# Band gap and effective electron mass for a set of crystals that contain germanium

We calculated the band gap and effective electron mass of 12 crystals that contain germanium. The method was PBE, and the program was SIESTA. The crystal structures were relaxed beforehand with PBEsol. Note one point about the mean atomic mass. It is taken from the formula, not calculated.

```
crystal                mean atomic mass (u)  band gap (eV)  electron mass (mₑ)
Os4Si3Ge (R3)                           115           0.45               1.686
SiGePbN4 (Pm)                            52           0.55               0.221
ZrNiGe (half-Heusler)                    74           0.75               0.675
ZrGeO4 (Cmmm)                            38           1.25               0.366
HfGe5N4O6 (Cm)                           43           1.41               0.246
Ge3N2O3 (Cmcm)                           37           1.73               0.203
Mg2GeSnN4 (Pc)                           37           1.90               0.197
Ge3N4 (Fd-3m)                            39           2.17               0.399
HfSi4GeN8 (P1)                           34           2.45               0.676
HfSi2GeO8 (Imm2)                         36           2.67               0.381
SiGeSn2O8 (C2)                           39           2.68               0.488
Mg2SiGeO6 (R3)                           25           4.55               0.391
```

We see no clear link between the mean atomic mass and the effective electron mass in these data. Of all crystals here, Os4Si3Ge has the largest effective electron mass. Its value is 1.686 mₑ. The smallest effective electron mass belongs to Mg2GeSnN4, with 0.197 mₑ.